Here are 6 point defects in crystals that contain selenium, and for each one we've got the maximum gap near the Fermi level and change in volume per atom, computed with PBE using VASP.

| crystal | crystal structure | defect | max. gap near the Fermi level (eV) | change in volume (%) |
|---|---|---|---|---|
| Cd2TeSe | P-4m2 | Cl-doped, cell of 32 atoms | 0.41 | 1.382 |
| CaCdSeS | Pmm2 | 12.5% Ga | 1.53 | -0.526 |
| ZnCd5Se5S | Pm | 10% Al | 0.54 | -0.648 |
| Zn2SeS | R3m | P-doped, cell of 28 atoms | 1.30 | -1.072 |
| Zn3TeSeS | P3m1 | P-doped, cell of 24 atoms | 0.69 | -1.289 |
| Pb2TeSe | R-3m | P-doped, cell of 28 atoms | 0.54 | -1.690 |

Of all the crystals listed, Cl-doped Cd2TeSe comes out with the largest change in volume per atom, 1.382 %, while P-doped Pb2TeSe has the smallest, -1.690 %. If you try to line up maximum gap near the Fermi level against change in volume per atom here, no pattern really shows up. The 3 crystals that contain cadmium have a mean change in volume per atom of 0.069 %, the rest -1.350 %.